Computed lattice parameter a and maximum atomic spin moment for crystals with the half-Heusler structure

For 6 crystals with the half-Heusler structure, the lattice parameter a and maximum atomic spin moment were calculated with WC in Quantum ESPRESSO and are given in the table.

```json
[
  {"crystal": "HfCoSi", "a (Å)": 5.74, "max. spin moment of an atom (μB)": 0.175},
  {"crystal": "MnCuSb", "a (Å)": 5.99, "max. spin moment of an atom (μB)": 3.840},
  {"crystal": "CoMoSi", "a (Å)": 5.51, "max. spin moment of an atom (μB)": 0.231},
  {"crystal": "MnPdSb", "a (Å)": 6.14, "max. spin moment of an atom (μB)": 3.868},
  {"crystal": "VPtSi", "a (Å)": 5.77, "max. spin moment of an atom (μB)": 0.958},
  {"crystal": "MnNiSb", "a (Å)": 5.83, "max. spin moment of an atom (μB)": 3.557}
]
```

The largest lattice parameter a in the table belongs to MnPdSb, at 6.14 Å, and the smallest to CoMoSi, at 5.51 Å. As a tendency, the lattice parameter a increases with the maximum atomic spin moment. Compared with HfCoSi, CoMoSi goes against the tendency. Its maximum atomic spin moment is larger (0.231 μB against 0.175 μB), but its lattice parameter a is smaller (5.51 Å against 5.74 Å). For the 3 crystals that contain silicon, the mean lattice parameter a is 5.67 Å, against 5.99 Å for the rest.